What follows is a table of 11 crystals of space group C2/c. The band gaps in it were calculated at the PBE+D3(BJ) level with GPAW. Before these calculations, the structures had been relaxed with a different method, PBEsol. The mean atomic mass is listed for reference. It is fixed by the composition, not computed. Keep in mind that PBE+D3(BJ) tends to give band gaps below the measured values.

```
crystal   band gap (eV)  mean atomic mass (u)
SiO2                5.7                 20.03
Mg3Al2N4            2.8                 20.32
NaSi                1.1                 25.54
KAgSiO3             1.6                 37.18
KAgGeO3             0.9                 44.60
LiSbS2              0.0                 48.21
SbO2                2.1                 51.25
BiSbO4              2.8                 65.79
AgS                 0.0                 69.97
AgSe                0.0                 93.42
Na3Bi2              0.0                 97.39
```

As a rough rule, crystals with a larger band gap here tend to have a lower mean atomic mass, though not in every case. Compare BiSbO4 with NaSi. Although BiSbO4 has the larger band gap, 2.8 eV against 1.1 eV, its mean atomic mass of 65.79 u is higher than that of NaSi, 25.54 u.